This page gives calculated net spin moments per atom for 17 crystals of four elements. The calculations were done in SIESTA 5.4.2 at the LDA level. These calculations start from structures that had already been relaxed with PBEsol. The mean atomic mass column is taken from the formula rather than from the calculations.

```
crystal      structure  net moment per atom (μB)  mean atomic mass (u)
MnZnCdTe3         Imm2                      0.83                102.59
MnCdTeSe            Cm                      0.00                 93.48
TiTa2NbCo8         R3m                      0.00                 81.18
TlFeNiS2         I-4m2                      0.41                 76.61
Ba2MnHgO4       P4/mmm                      0.00                 74.27
Fe5Co3NiPt        P4mm                      1.92                 70.98
NbAl2Co8W         P3m1                      0.14                 66.85
HfVRuN3           I4mm                      0.08                 62.09
MnAlNiRh          Pmmm                      1.08                 60.88
ZrMn6Al3As3      P-6m2                      0.84                 55.89
TiVCo6N2         Fm-3m                      0.63                 48.04
Na4Mn4As3P        Pmm2                      0.51                 47.29
Na4Cr4As3P        Pmm2                      0.73                 46.31
Ca2HfRuO6         I4/m                      0.20                 45.57
Ti2MnPbO6           R3                      0.50                 45.39
KNaFeF4           I4mm                      0.00                 27.70
Mg2MnFeO6       P4/mmm                      0.58                 25.54
```

We see no clear connection between the mean atomic mass and the net spin moment per atom here. Compare HfVRuN3 and MnAlNiRh. Their mean atomic masses are close, 62.09 u and 60.88 u, while their net spin moments per atom are clearly apart, 0.08 μB and 1.08 μB. Looking at the 3 crystals that contain nickel, their net spin moment per atom averages 1.14 μB. The other crystals average 0.36 μB. Whether all of these crystals can be made is not something these calculations show, and a few of them exist only on paper.